Here are calculated values for 10 single layers, covering band gap and electron affinity, obtained with WC using GPAW. The geometries used here come from an earlier relaxation with r2SCAN.

```
crystal   band gap (eV)  electron affinity (eV)
Sc2Pb2S5           0.58                   5.630
ZrHfS4             1.06                   5.383
Sc2Ge2S5           0.95                   5.138
PbBr2              2.62                   4.337
Bi2Te3             0.98                   4.321
Sb2Te3             0.65                   4.242
CdPb2Br6           2.91                   3.969
ZrHfO4             4.29                   3.761
Cd2PbBr6           3.22                   3.699
GeAs               1.55                   3.604
```

As a rough rule in this table, the electron affinity is smaller for crystals whose band gap is larger, although not every pair follows it. One pair that goes against the trend is ZrHfS4 and Sb2Te3. The band gap is 1.06 eV for ZrHfS4 and 0.65 eV for Sb2Te3, while the electron affinity is 5.383 eV and 4.242 eV, so the electron affinity of ZrHfS4 is larger despite its larger band gap. Splitting the table, the 3 crystals that contain sulfur come to a mean electron affinity of 5.384 eV, and the others to 3.990 eV. Of all the entries, Sc2Pb2S5 shows the largest electron affinity (5.630 eV) and GeAs the smallest (3.604 eV).